Survey of sheets that contain iodine: band gap and electron affinity

Each of the 6 sheets that contain iodine in the table has its band gap and electron affinity from a calculation with LDA, run in CP2K. The crystal structures had been relaxed with PBE+D3(BJ) before these calculations.

```
crystal          form  band gap (eV)  electron affinity (eV)
CaMg2I6  single layer          3.523                     3.3
NaGeI3   single layer          2.761                     3.5
MgCdI4       2 layers          2.220                     4.3
PbI2         3 layers          2.159                     4.3
CrI3     single layer          1.089                     4.8
NiI2     single layer          0.150                     5.1
```

Crystals with a larger electron affinity mostly have a smaller band gap. Of all entries, NiI2 shows the largest electron affinity and CaMg2I6 the smallest electron affinity.